**Computed density and band gap for crystals of space group P-3m1**

For this table we took 11 crystals of space group P-3m1 and ran r2SCAN+D3(BJ) calculations in VASP 6.6.1 to get their density and band gap.

```
crystal      density (g/cm³)  band gap (eV)
CaH2O2                   2.3          4.968
Hf2TeSe3                 7.6          0.000
Ga2Se3                   5.7          0.000
HfSnSe2S2                6.0          0.511
PtAs2                   10.5          0.000
Bi2Se                    8.9          0.000
GaInS2                   4.3          1.527
TiN2O6F2                 2.9          1.669
SbS                      5.0          0.000
PtSb2                   10.5          0.000
Mg2Ga2Te2S3              4.2          1.612
```

We saw band gap run against density in the main, so that a higher density usually went with a smaller band gap. An exception we marked was HfSnSe2S2. Its density of 6.0 g/cm³ was higher than the 5.0 g/cm³ of SbS, but its band gap of 0.511 eV came out larger than the 0.000 eV of SbS.